## Volume per atom and density of crystals of space group P6_3/mmc

The values in the following table, the volume per atom and density of 7 crystals of space group P6_3/mmc, were obtained from PBE+D3(BJ) calculations in the unnamed code. The column with the mean atomic mass comes from the formula of each crystal, not from the calculations.

| crystal | mean atomic mass (u) | volume per atom (Å³) | density (g/cm³) |
|---|---|---|---|
| Mg | 24.3 | 21.77 | 1.854 |
| Cs | 132.9 | 107.56 | 2.052 |
| V | 50.9 | 13.23 | 6.392 |
| Ga | 69.7 | 17.98 | 6.439 |
| La | 138.9 | 34.29 | 6.726 |
| MoSe2 | 84.6 | 19.74 | 7.119 |
| In | 114.8 | 26.08 | 7.311 |

At 107.56 Å³, the volume per atom of Cs is the largest in the table. At the other end stands V, whose volume per atom of 13.23 Å³ is the smallest. The volume per atom and the mean atomic mass largely go together: a larger volume per atom usually comes with a higher mean atomic mass. Mg and Ga provide a counterexample. The volume per atom of Mg is larger (21.77 Å³ against 17.98 Å³), but the mean atomic mass of Mg is lower (24.3 u against 69.7 u).